We start from a table of 8 crystals that contain magnesium. The columns give the volume per atom, Young's modulus and maximum zone-centre phonon frequency without LO shift, which were obtained from LDA calculations run in VASP. Unlike the other columns, the mean atomic mass was not calculated with the method above but worked out from the formula.

```
crystal,volume per atom (Å³),Young's modulus (GPa),"max. phonon at Γ, no LO shift (cm⁻¹)",mean atomic mass (u)
Mg2VO4 (spinel),9.99,210,780,23.36
MgS (wurtzite),21.93,50,349,28.18
Mg3Zn2O5 (C2/m),9.18,272,569,28.37
Mg4CdO5 (Immm),9.86,261,627,28.96
MgSnO3 (R-3),11.02,216,633,38.20
Mg3TeS2 (P3m1),25.09,43,379,44.11
Mg2CdHg2Se5 (I-4m2),26.87,42,306,95.71
MgZrTlIr (F-43m),17.61,101,283,128.03
```

As a rule, a higher Young's modulus tends to come with a smaller volume per atom in this table, though not in every case. A departure from this is found for MgSnO3 and Mg2VO4. Although the Young's modulus of MgSnO3 is higher (216 GPa versus 210 GPa), its volume per atom is larger (11.02 Å³ versus 9.99 Å³). The mean Young's modulus is 240 GPa for the 4 crystals that contain oxygen and 59 GPa for those that do not. If we sort by Young's modulus, Mg3Zn2O5 comes out on top with 272 GPa and Mg2CdHg2Se5 ends up last with 42 GPa.